## Computed maximum atomic spin moment and density of states near the Fermi level for selected point defects in crystals that contain nickel

The values in the table were not taken from experiment but calculated with optB88-vdW in VASP 6.6.1: they gave the maximum atomic spin moment and density of states near the Fermi level of 6 point defects in crystals that contain nickel. Before these calculations, the crystal structures had been relaxed with PBEsol.

| crystal | crystal structure | defect | max. spin moment of an atom (μB) | DOS within 0.4 eV of the Fermi level (states/eV per atom) |
|---|---|---|---|---|
| MnFe3Ni12 | P4/mmm | 4.17% Co | 3.090 | 0.93 |
| CoNiPt2 | Cmmm | Pt vacancy (site 1 of 2), cell of 31 atoms | 1.860 | 1.38 |
| Fe3Ni13 | P-6m2 | Au-doped, cell of 48 atoms | 2.773 | 1.05 |
| Fe7Co4Ni3 | P4/mmm | 14.3% Zn | 2.704 | 1.00 |
| Al4CoNi3 | Im-3m | Sn-doped, cell of 32 atoms | 0.009 | 0.56 |
| MnNi2Sn | Heusler | 12.5% Mg | 3.438 | 0.63 |

At one end of the range stood the Pt vacancy in CoNiPt2, with a density of states near the Fermi level of 1.38 states/eV per atom, the highest density of states near the Fermi level in the table. At the other end stood Sn-doped Al4CoNi3, with 0.56 states/eV per atom. Comparing the columns for maximum atomic spin moment and density of states near the Fermi level revealed no clear tendency in either direction.